Computed values of gap between filled and empty levels, outward shift of the neighbours and defect formation energy in point defects in crystals that contain zinc

Each row of the table is one of 6 point defects in crystals that contain zinc. The columns hold gap between filled and empty levels, outward shift of the neighbours and defect formation energy. These were obtained from calculations with PBE in the unnamed plane-wave code.

```
crystal    crystal structure                                      defect  gap between filled and empty levels (eV)  mean outward shift of neighbours (Å)  defect formation energy (eV)
MgZn3O4                Pm-3m         Mg-on-Zn antisite, cell of 32 atoms                                      1.18                                 -0.02                         -2.84
CaZnPI                   R3m         Ca-on-Zn antisite, cell of 28 atoms                                      1.50                                  0.05                         -2.26
MgZnO2                  P3m1         Zn-on-Mg antisite, cell of 36 atoms                                      1.65                                  0.02                          2.40
MgZn2Te3                Pmm2  Zn vacancy (site 2 of 3), cell of 23 atoms                                      0.00                                 -0.14                          2.52
ZnSnP2                 P-4m2          P-on-Zn antisite, cell of 32 atoms                                      0.00                                  0.03                          3.03
Zn2GeSnO6                 R3                Sn vacancy, cell of 39 atoms                                      0.00                                  0.14                          8.71
```

In this table, a larger gap between filled and empty levels tends to go with a lower defect formation energy. The tendency has exceptions. Compare the Zn-on-Mg antisite in MgZnO2 with the Mg-on-Zn antisite in MgZn3O4. The gap between filled and empty levels is 1.65 eV for the Zn-on-Mg antisite in MgZnO2 and 1.18 eV for the Mg-on-Zn antisite in MgZn3O4, so it is larger for the Zn-on-Mg antisite in MgZnO2. The defect formation energy is 2.40 eV for the Zn-on-Mg antisite in MgZnO2 and -2.84 eV for the Mg-on-Zn antisite in MgZn3O4, which is higher for the Zn-on-Mg antisite in MgZnO2.